## Transverse speed of sound and longitudinal speed of sound in a set of crystals of three elements

All 13 crystals of three elements in the table were run with PET-MAD-S 1.6 in UPET 0.3.1, and the columns give transverse speed of sound and longitudinal speed of sound.

```
crystal,transverse speed of sound (km/s),longitudinal speed of sound (km/s)
BaSrGe6 (Fm-3m),2.3,3.919
Mg4HgTe5 (R3m),1.6,3.354
GeSnPb2 (Pmm2),1.5,2.967
TiSnS4 (Imma),2.8,4.788
BaSeO3 (P2_1/m),2.3,4.106
Tl3SbTe3 (R3m),0.8,1.774
ZrHf5N4 (Pm),3.1,5.211
Ba3CdF8 (Pm-3m),2.0,4.280
Al2In3P5 (R3m),3.0,5.485
PtRhIr2 (P4mm),2.7,4.791
W3PN2 (R32),2.4,4.974
Na4HF3 (Pm-3m),3.5,5.784
ZrHf3Re8 (P3m1),1.7,3.724
```

Na4HF3 has the highest transverse speed of sound here (3.5 km/s), and Tl3SbTe3 the lowest (0.8 km/s). In general, a higher longitudinal speed of sound comes with a higher transverse speed of sound in this table. W3PN2 goes against this: its longitudinal speed of sound is higher than that of TiSnS4 (4.974 km/s against 4.788 km/s), yet its transverse speed of sound is lower, 2.4 km/s against 2.8 km/s.